Computed maximum shift of a host atom and outward shift of the neighbours for point defects in crystals that contain oxygen

We calculated the maximum shift of a host atom and outward shift of the neighbours of 9 point defects in crystals that contain oxygen. The method was LDA. The calculations ran in CP2K.

| crystal | crystal structure | defect | max. shift of a host atom (Å) | mean outward shift of neighbours (Å) |
|---|---|---|---|---|
| CdO | rock salt | O vacancy, cell of 31 atoms | 0.026 | -0.03 |
| BiBrO | P4/nmm | Br vacancy, cell of 23 atoms | 0.056 | -0.01 |
| GeSnO2 | P4/nmm | Sn-on-Ge antisite, cell of 32 atoms | 0.076 | 0.08 |
| SnO | P4/nmm | Sn vacancy, cell of 31 atoms | 0.209 | 0.21 |
| Mg4ZnCdO6 | P2/m | O vacancy (site 2 of 4), cell of 23 atoms | 0.294 | -0.04 |
| CdSn5O6 | Pmm2 | Sn vacancy (site 3 of 3), cell of 23 atoms | 0.370 | 0.22 |
| GeSnO4 | Pnc2 | O vacancy (next to 1 Ge and 2 Sn), cell of 23 atoms | 0.390 | -0.07 |
| SiO2 | C2 | O vacancy (site 3 of 5), cell of 23 atoms | 0.475 | -0.22 |
| MgSnO2 | Pm | O vacancy (site 5 of 6), cell of 23 atoms | 0.502 | 0.02 |

There is no clear link between the maximum shift of a host atom and the outward shift of the neighbours in this set. No crystal in the table has an outward shift of the neighbours above that of the Sn vacancy in CdSn5O6, which is 0.22 Å. No crystal has one below that of the O vacancy in SiO2, which is -0.22 Å.